**Films with (10-10) faces: calculated work function and density of states near the Fermi level**

We computed the work function and density of states near the Fermi level of 8 films with (10-10) faces with PBEsol in GPAW. The values are listed below. The geometries entering these calculations come from a prior relaxation with LDA.

| crystal | crystal structure | film | work function (eV) | DOS within 0.2 eV of the Fermi level (states/eV per atom) |
|---|---|---|---|---|
| Hf2CN(10-10) | P-3m1 | 10.9 Å | 3.44 | 0.49 |
| CoSn(10-10) | P6/mmm | 6.0 Å | 4.17 | 0.98 |
| Mo3P2C(10-10) | – | 8 Å, C at the surface | 4.32 | 0.63 |
| TaMoN2(10-10) | P-3m1 | 9.9 Å | 4.33 | 0.39 |
| CoAgSb2(10-10) | P-3m1 | 7.0 Å | 4.60 | 0.75 |
| Mo3AsP2(10-10) | – | 8 Å, As at the surface | 4.72 | 0.61 |
| CoRe3(10-10) | P6_3/mmc | 9.2 Å | 4.82 | 0.86 |
| MoP(10-10) | – | 8 Å, P at the surface | 4.84 | 0.66 |

At the two ends of the range in work function are MoP(10-10), with 4.84 eV, and Hf2CN(10-10), with 3.44 eV. In this table, the density of states near the Fermi level and the work function show no clear relation to each other.